Table of density, mean nearest-neighbour distance and formation energy for crystals of space group Immm

For 9 crystals of space group Immm, the density, mean nearest-neighbour distance and formation energy were calculated with PET-OMat-S in UPET. The results are listed in the table below.

```
crystal	density (g/cm³)	mean nearest-neighbour distance (Å)	formation energy (eV/atom)
Sc3CoC4	4.5	1.8736	-0.5103
ZrNbSi2	5.8	2.6522	-0.4487
CrGa4	6.0	2.4943	0.1389
Zr2NbN3	7.5	2.2575	-1.5340
CoIr2Si6	7.7	2.3676	-0.4691
Hf2NbN3	11.9	2.2308	-1.5574
Hf2NiRu	12.9	2.7561	-0.5740
Cu2Pt	13.5	2.6209	-0.1244
NiW2B2	14.3	2.0941	-0.4254
```

The table shows no clear relation between density and mean nearest-neighbour distance. Of the crystals listed, NiW2B2 has the highest density, 14.3 g/cm³, and Sc3CoC4 has the lowest, 4.5 g/cm³.